Below are 7 point defects in crystals that contain tellurium with their maximum shift of a host atom, maximum gap near the Fermi level and outward shift of the neighbours. All values were calculated with WC in SIESTA.

\begin{tabular}{lrrrrr}
\hline
crystal & crystal structure & defect & max. shift of a host atom (Å) & max. gap near the Fermi level (eV) & mean outward shift of neighbours (Å) \\
\hline
CdTe & zinc blende & Te vacancy, cell of 31 atoms & 0.654 & 1.06 & -0.7 \\
Mg2ZnCdTe4 & Cm & Te vacancy (next to 3 Mg and 1 Zn), cell of 31 atoms & 0.792 & 1.30 & -0.2 \\
KNaTe & Pnma & Te vacancy, cell of 23 atoms & 0.431 & 0.97 & 0.0 \\
BiSb3Te3S3 & – & S-on-Te antisite (site 1 of 3), sheet, cell of 20 atoms & 0.063 & 0.72 & 0.0 \\
Zn5TeC2 & P-62m & Zn vacancy (site 2 of 2), −2\% biaxial strain in the (0001) plane, cell of 23 atoms & 0.419 & 0.33 & 0.0 \\
TlBiTeSe & R3m & Bi vacancy, cell of 27 atoms & 0.186 & 0.63 & 0.0 \\
MgCdTe2 & P3m1 & Cd-on-Mg antisite, cell of 36 atoms & 0.026 & 1.33 & 0.0 \\
\hline
\end{tabular}

The table suggests that the outward shift of the neighbours tends to be smaller in crystals whose maximum shift of a host atom is larger, at least as a rule. Take the Te vacancy in Mg2ZnCdTe4 and the Te vacancy in CdTe, which do not fit: the maximum shift of a host atom of the Te vacancy in Mg2ZnCdTe4 is larger (0.792 Å, against 0.654 Å for the Te vacancy in CdTe), whilst its outward shift of the neighbours is larger (-0.2 Å, against -0.7 Å). The maximum shift of a host atom ranges from 0.026 Å for the Cd-on-Mg antisite in MgCdTe2 up to 0.792 Å for the Te vacancy in Mg2ZnCdTe4.